### Lattice parameter b and density across a set of crystals of space group P2/m that contain nitrogen

Using UPET with PET-OMat-S, the lattice parameter b and density were calculated for 7 crystals of space group P2/m that contain nitrogen, and the results are gathered in the table.

| crystal | b (Å) | density (g/cm³) |
|---|---|---|
| Na4ScNbN4 | 3.26 | 2.88 |
| Y4Sc3InN8 | 3.36 | 5.59 |
| ScAlGaInN4 | 3.12 | 6.06 |
| TaNbN2 | 3.11 | 11.38 |
| Sc2AlIn3N6 | 3.22 | 6.39 |
| ZrHfCr2N4 | 3.16 | 8.65 |
| Zr2HfTiN4 | 3.19 | 8.43 |

At one end of the range sits Y4Sc3InN8, with a lattice parameter b of 3.36 Å. At the other end is TaNbN2, with 3.11 Å. In this set the density and the lattice parameter b pull in opposite directions: where the density is higher, the lattice parameter b is mostly smaller. Still, there are departures from the trend, such as Zr2HfTiN4 and ScAlGaInN4. Here Zr2HfTiN4 has the higher density, at 8.43 g/cm³ against 6.06 g/cm³, while its lattice parameter b is larger, at 3.19 Å against 3.12 Å. The 4 crystals that contain scandium have a mean lattice parameter b of 3.24 Å, compared with 3.15 Å for the rest.